## Table of crystals of space group Cm that contain sulfur with Young's modulus, maximum zone-centre phonon frequency without LO shift, bulk modulus and density

We tabulate the Young's modulus, maximum zone-centre phonon frequency without LO shift, bulk modulus and density for 14 crystals of space group Cm that contain sulfur. Every entry was calculated. The method is MACE-MPA-0, and the program is MACE 0.3.16.

| crystal | Young's modulus (GPa) | max. phonon at Γ, no LO shift (cm⁻¹) | bulk modulus (GPa) | density (g/cm³) |
|---|---|---|---|---|
| Zn4TeS3 | 68.4 | 283.79 | 58.84 | 4.490 |
| TiSn3Se2S6 | 52.8 | 303.32 | 36.68 | 4.372 |
| Zn2CdTe2S | 51.1 | 260.47 | 44.75 | 5.191 |
| GeSnS2 | 37.7 | 245.13 | 34.80 | 4.564 |
| Zn5SeS4 | 79.0 | 307.39 | 67.78 | 4.249 |
| Ge3TeSeS | 41.4 | 233.61 | 30.39 | 5.026 |
| Pt4Se3S5 | 59.9 | 325.32 | 55.80 | 7.404 |
| CoNiSiS4 | 87.3 | 353.29 | 70.56 | 3.988 |
| Al2GaInS6 | 74.4 | 443.05 | 64.61 | 3.452 |
| MnZnCd2S4 | 48.3 | 300.35 | 54.18 | 4.163 |
| Sn4Se3S5 | 53.5 | 289.89 | 34.52 | 4.763 |
| Zn3HgTeS3 | 50.6 | 274.80 | 48.78 | 5.381 |
| Zn2CdHgS4 | 56.4 | 301.93 | 57.05 | 5.103 |
| Zr2Ti2SeS7 | 63.7 | 332.25 | 44.19 | 3.583 |

CoNiSiS4 has the highest bulk modulus in the table, at 70.56 GPa. Ge3TeSeS has the lowest, at 30.39 GPa. Crystals with a higher Young's modulus mostly have a higher bulk modulus as well. This is a tendency, not a strict rule. Compare Sn4Se3S5 with MnZnCd2S4. The Young's modulus is higher for Sn4Se3S5, at 53.5 GPa against 48.3 GPa. The bulk modulus of Sn4Se3S5, 34.52 GPa, is nevertheless lower than that of MnZnCd2S4, 54.18 GPa. Another exception follows from TiSn3Se2S6 and Zn3HgTeS3. For TiSn3Se2S6, the Young's modulus is 52.8 GPa. For Zn3HgTeS3, it is 50.6 GPa. So TiSn3Se2S6 has the higher Young's modulus. The bulk modulus of TiSn3Se2S6, however, is lower: 36.68 GPa against 48.78 GPa. Consider the 3 crystals that contain tin. On average their bulk modulus is 35.33 GPa. The other crystals average 54.27 GPa.